# Results for point defects in crystals that contain hafnium: density of states near the Fermi level, defect formation energy, maximum shift of a host atom and outward shift of the neighbours

The following table holds density of states near the Fermi level, defect formation energy, maximum shift of a host atom and outward shift of the neighbours of 6 point defects in crystals that contain hafnium, as computed with r2SCAN in the unnamed plane-wave code.

\begin{tabular}{lrrrrrr}
\hline
crystal & crystal structure & defect & DOS within 0.4 eV of the Fermi level (states/eV per atom) & defect formation energy (eV) & max. shift of a host atom (Å) & mean outward shift of neighbours (Å) \\
\hline
HfMo2 & cubic Laves & Hf vacancy, cell of 23 atoms & 0.7 & 5.90 & 0.0 & 0.0 \\
ZrHfN2 & P-6m2 & Zr vacancy, cell of 47 atoms & 0.2 & 3.94 & 0.1 & 0.1 \\
Hf2Ti2C3N & R-3m & N vacancy, cell of 31 atoms & 0.2 & 2.89 & 0.1 & 0.1 \\
HfN & NiAs type & Hf vacancy, cell of 35 atoms & 0.2 & -0.36 & 0.1 & 0.1 \\
Hf3TiN4 & C2/m & Hf vacancy (site 3 of 4), cell of 47 atoms & 0.3 & 2.12 & 0.1 & 0.1 \\
ZrHfV4 & F-43m & V vacancy, cell of 23 atoms & 1.7 & 1.96 & 0.2 & -0.2 \\
\hline
\end{tabular}

The table shows the maximum shift of a host atom mostly running against the defect formation energy: higher defect formation energy, smaller maximum shift of a host atom. Not every pair follows the pattern. For the V vacancy in ZrHfV4 and the Hf vacancy in HfN, the defect formation energies are 1.96 eV and -0.36 eV, so the V vacancy in ZrHfV4 has the higher defect formation energy, yet the maximum shifts of a host atom are 0.2 Å and 0.1 Å, and the maximum shift of a host atom of the V vacancy in ZrHfV4 is the larger one. The defect formation energy is highest for the Hf vacancy in HfMo2 (5.90 eV) and lowest for the Hf vacancy in HfN (-0.36 eV). We treat the defects as neutral and take their energies for atoms exchanged with the pure elements.